Calculated volume per atom, density and electronic permittivity for crystals of three elements

For 6 crystals of three elements, the volume per atom, density and electronic permittivity were calculated with PBE, using VASP 6.6.1, and are collected in the following table. The column with the mean atomic mass is given by the formula alone and is not a calculated result.

| crystal | volume per atom (Å³) | density (g/cm³) | mean atomic mass (u) | electronic relative permittivity |
|---|---|---|---|---|
| Zr3TiO8 (P-43m) | 11.12 | 5.593 | 37 | 5.808 |
| ScGa2N3 (P6_3mc) | 12.74 | 4.917 | 38 | 6.433 |
| K3NbO8 (I-42m) | 16.00 | 2.925 | 28 | 2.681 |
| ZrGeO4 (Cmmm) | 11.47 | 5.497 | 38 | 4.968 |
| KNaCl2 (R-3m) | 27.46 | 2.011 | 33 | 2.392 |
| TiSiO4 (Pmc2_1) | 19.51 | 1.985 | 23 | 2.699 |

The volume per atom ranges from 11.12 Å³ for Zr3TiO8 to 27.46 Å³ for KNaCl2. Where the volume per atom is larger, the density is mostly lower. This does not hold for KNaCl2 and TiSiO4. The volume per atom of KNaCl2 is larger (27.46 Å³ against 19.51 Å³), but its density is higher, at 2.011 g/cm³ against 1.985 g/cm³. For the density, the mean atomic mass (in u) is divided by the volume per atom (in Å³), and the quotient is multiplied by 1.6605 to obtain g/cm³.